Quantum ESPRESSO calculations with LDA give the minimum direct gap, surface energy and ionisation energy listed here for 6 films that contain lanthanum.

```
crystal,crystal structure,film,minimum direct gap (eV),surface energy (J/m²),ionisation energy (eV)
RbLaF4(11-20),R-3m,6.2 Å,5.7,0.540,7.125
La2S3(010),Pnma,6.1 Å,1.8,1.004,5.182
LaTaO4(001),P2_1/c,7.6 Å,4.1,1.109,5.954
LaYO3(11-20),P-3m1,3.8 Å,2.9,1.199,4.615
La2AlGaO6(11-20),R-3,8.1 Å,3.3,1.429,6.509
LaYSc2O6(010),Cm,5.1 Å,2.9,1.510,4.508
```

RbLaF4(11-20) has the highest ionisation energy in the table, 7.125 eV, and LaYSc2O6(010) the lowest, 4.508 eV. A larger minimum direct gap is mostly found in crystals whose ionisation energy is higher. The trend fails for La2S3(010) against LaYSc2O6(010). Ionisation energy: 5.182 eV and 4.508 eV. Minimum direct gap: 1.8 eV and 2.9 eV. So La2S3(010) has the higher ionisation energy, yet its minimum direct gap is smaller.